Computed formation energy and net spin moment per atom for crystals of space group P-4m2

The table covers 8 crystals of space group P-4m2. Their formation energy and net spin moment per atom were obtained from calculations with PBE in VASP 6.6.1.

| crystal | formation energy (eV/atom) | net moment per atom (μB) |
|---|---|---|
| Fe3Pd3Pt2 | -0.12 | 1.34 |
| V3Mn3Ga2N2 | -0.48 | 0.39 |
| Li2TiCoAs2 | -0.66 | 0.12 |
| Hf4Ni3As6P2 | -0.70 | 0.00 |
| Hf4Ni3Sb2As6 | -0.56 | 0.00 |
| Sr4Ni7Sn9 | -0.38 | 0.00 |
| LuYNi8B8 | -0.45 | 0.00 |
| Mn3IrP | 0.15 | 0.00 |

The net spin moment per atom does not follow the formation energy in any clear way. Mn3IrP has the highest formation energy in the table (0.15 eV/atom), and Hf4Ni3As6P2 has the lowest formation energy (-0.70 eV/atom).